### Lattice parameter a and density of crystals of space group P-4m2

The table below lists the lattice parameter a and density of 12 crystals of space group P-4m2, as calculated with PBE+D3(BJ) in SIESTA 5.4.2. Of the quantities listed, only the mean atomic mass is obtained from the formula rather than from the calculations.

| crystal | mean atomic mass (u) | a (Å) | density (g/cm³) |
|---|---|---|---|
| MgZnO2 | 30.4 | 3.274 | 4.18 |
| Ga2AsN | 57.1 | 3.635 | 5.59 |
| GaAlP2 | 39.7 | 3.873 | 3.21 |
| Zn2SeS | 60.4 | 3.897 | 4.79 |
| Zn3HgS4 | 65.6 | 3.900 | 5.11 |
| CdZnS2 | 60.5 | 3.971 | 4.45 |
| GaInP2 | 61.6 | 4.019 | 4.41 |
| GaInAs2 | 83.6 | 4.181 | 5.34 |
| LiCuBr2 | 57.6 | 4.190 | 4.39 |
| Ga2BiAs | 105.8 | 4.276 | 6.33 |
| MgCu2Se2 | 61.9 | 4.321 | 5.31 |
| GaInSb2 | 107.0 | 4.503 | 5.49 |

A tendency can be seen in the table: a higher mean atomic mass mostly comes with a larger lattice parameter a. Compare Zn3HgS4 with LiCuBr2. The mean atomic mass is higher for Zn3HgS4 (65.6 u, against 57.6 u), while the lattice parameter a of Zn3HgS4 is smaller (3.900 Å, against 4.190 Å). Consider the series GaInP2 4.019 Å, GaInAs2 4.181 Å, GaInSb2 4.503 Å. Only one element differs from step to step, each time the next one down its group, and the lattice parameter a becomes larger at each step.